Here you will find calculated values of the effective electron mass, elastic constant C44 and effective hole mass for 10 crystals that contain zinc. The calculations were done with LDA in CP2K.

```
crystal        structure  electron mass (mₑ)  C44 (GPa)  hole mass (mₑ)
ZnSiN2              R-3m                0.44         66             0.7
ZnO          zinc blende                0.12         64             0.4
Zn2GaAgS4          I-42m                0.14         42             0.4
ZnAlGaSe4            I-4                0.15         40             0.3
Zn2TeSe            I-42d                0.08         39             0.2
ZnSnO2              I4mm                0.24         27             0.5
Zn5HgS6             P3m1                0.14         27             0.5
Zn3Cd2Se2S3          R3m                0.10         21             0.3
ZnCdTe2              R3m                0.07         17             0.2
Zn2CdHgTe4          P3m1                0.04         16             0.1
```

The highest elastic constant C44 in the table belongs to ZnSiN2, at 66 GPa. The lowest belongs to Zn2CdHgTe4, at 16 GPa. The effective electron mass and the elastic constant C44 tend to go together in this table: a larger effective electron mass usually comes with a higher elastic constant C44. ZnSnO2 and ZnO go against this tendency. The effective electron mass of ZnSnO2 (0.24 mₑ) is larger than that of ZnO (0.12 mₑ), yet its elastic constant C44 (27 GPa) is lower than the elastic constant C44 of ZnO (64 GPa).